Maximum shift of a host atom and outward shift of the neighbours across a set of magnesium vacancies in crystals that contain silver

We calculated the maximum shift of a host atom and outward shift of the neighbours of 7 magnesium vacancies in crystals that contain silver with PBEsol, running the calculations in VASP. The table gathers the results.

```
crystal,crystal structure,defect,max. shift of a host atom (Å),mean outward shift of neighbours (Å)
MgAg2SiS4,I-4,"Mg vacancy, cell of 31 atoms",0.213,-0.15
Mg14AgSb,P-6m2,"Mg vacancy (next to 2 Ag and 10 Mg), cell of 31 atoms",0.330,-0.08
Mg2AgPt,P4/mmm,"Mg vacancy, cell of 31 atoms",0.100,-0.04
MgCdAg2,Heusler,"Mg vacancy, cell of 31 atoms",0.094,-0.09
MgAg,P3m1,"Mg vacancy (site 2 of 6), cell of 47 atoms",0.056,-0.02
MgAgSb,I-4m2,"Mg vacancy, +1.2% biaxial strain in the (001) plane, cell of 23 atoms",0.070,-0.07
Li3Mg3Ag2,Amm2,"Mg vacancy (site 2 of 2), cell of 31 atoms",0.507,-0.10
```

The largest outward shift of the neighbours belongs to the Mg vacancy in MgAg (-0.02 Å), the smallest to the Mg vacancy in MgAg2SiS4 (-0.15 Å). There is a tendency here, though not a strict law. A larger maximum shift of a host atom generally goes with a smaller outward shift of the neighbours. Not every pair follows this rule. The Mg vacancy in Mg14AgSb has a larger maximum shift of a host atom than the Mg vacancy in MgAg2SiS4 (0.330 Å against 0.213 Å), yet its outward shift of the neighbours is larger: -0.08 Å against -0.15 Å.